## Calculated minimum direct gap and effective electron mass for crystals of three elements

Below are the minimum direct gap and effective electron mass of 7 crystals of three elements, all calculated with PBE using Quantum ESPRESSO 7.5. I took the structures from an earlier relaxation with r2SCAN.

| crystal | structure | minimum direct gap (eV) | electron mass (mₑ) |
|---|---|---|---|
| Cs2PtI6 | Fm-3m | 0.588 | 0.398 |
| TiAl2Ru | F-43m | 0.473 | 0.420 |
| CaHfO3 | cubic perovskite | 4.120 | 0.521 |
| SiGeO4 | P-6m2 | 4.308 | 0.534 |
| HfGeO4 | P-6m2 | 4.419 | 0.681 |
| KAsF6 | R-3 | 5.586 | 0.893 |
| TlAsF6 | R-3 | 4.947 | 0.929 |

- In this set, TlAsF6 has the largest effective electron mass and Cs2PtI6 the smallest effective electron mass, with values of 0.929 mₑ and 0.398 mₑ.
- The effective electron mass and the minimum direct gap tend to move together in this set: crystals with a larger effective electron mass usually have a larger minimum direct gap.
- The tendency does not hold for TiAl2Ru and Cs2PtI6. With 0.420 mₑ against 0.398 mₑ, TiAl2Ru has the larger effective electron mass, but its minimum direct gap, 0.473 eV, is smaller than that of Cs2PtI6, 0.588 eV.